# Calculated mean nearest-neighbour distance and in-plane Young's modulus, single layers that contain nitrogen

Below are 9 single layers that contain nitrogen with their mean nearest-neighbour distance and in-plane Young's modulus. All values are calculated: PET-OMat-S, run in UPET.

\begin{tabular}{lrr}
\hline
crystal & mean nearest-neighbour distance (Å) & in-plane Young's modulus (N/m) \\
\hline
Zr2BrN2Cl & 2.3802 & 121.45 \\
Hf2BrN2Cl & 2.3591 & 129.05 \\
Ti2BrN2Cl & 2.2476 & 109.91 \\
GaN & 1.8538 & 104.64 \\
AlN & 1.8039 & 106.21 \\
Al3BN4 & 1.6237 & 130.84 \\
AlBN2 & 1.5393 & 145.09 \\
AlB3N4 & 1.5013 & 179.78 \\
BN & 1.4513 & 270.92 \\
\hline
\end{tabular}

The mean nearest-neighbour distance and the in-plane Young's modulus tend to move in opposite directions here. Compare Zr2BrN2Cl and GaN. The mean nearest-neighbour distance of Zr2BrN2Cl is larger (2.3802 Å against 1.8538 Å), but its in-plane Young's modulus, 121.45 N/m, is higher than that of GaN, 104.64 N/m. I split the table: 4 crystals contain boron, with a mean in-plane Young's modulus of 181.66 N/m. The rest have a mean of 114.25 N/m.